Table 1 gives calculated values of c-axis phonon-limited resistivity at 300 K and electron–phonon coupling constant for 6 crystals of space group P-6m2 that contain carbon. The calculations used PBEsol and were run in ABINIT. The mean atomic mass is not a calculated result. It follows directly from the chemical formula.

```
crystal  mean atomic mass (u)  c-axis phonon-limited resistivity at 300 K (μΩ cm)  electron–phonon coupling λ
WMoC2                    76.0                                                  10                         0.2
W2SiC                   101.9                                                  12                         0.3
ZrWC2                    74.8                                                  16                         0.3
Mo2GeC                   69.1                                                  14                         0.3
VWC2                     64.7                                                  69                         0.7
ZrTaC2                   74.0                                                  29                         1.1
```

At 69 μΩ cm, the c-axis phonon-limited resistivity at 300 K of VWC2 is the highest in the set. At 10 μΩ cm, that of WMoC2 is the lowest. Where the c-axis phonon-limited resistivity at 300 K is higher, the electron–phonon coupling constant is usually larger as well. The trend does not hold for VWC2 relative to ZrTaC2. The c-axis phonon-limited resistivity at 300 K is higher for VWC2 (69 μΩ cm) than for ZrTaC2 (29 μΩ cm). The electron–phonon coupling constant of VWC2 (0.7) is nonetheless smaller than that of ZrTaC2 (1.1).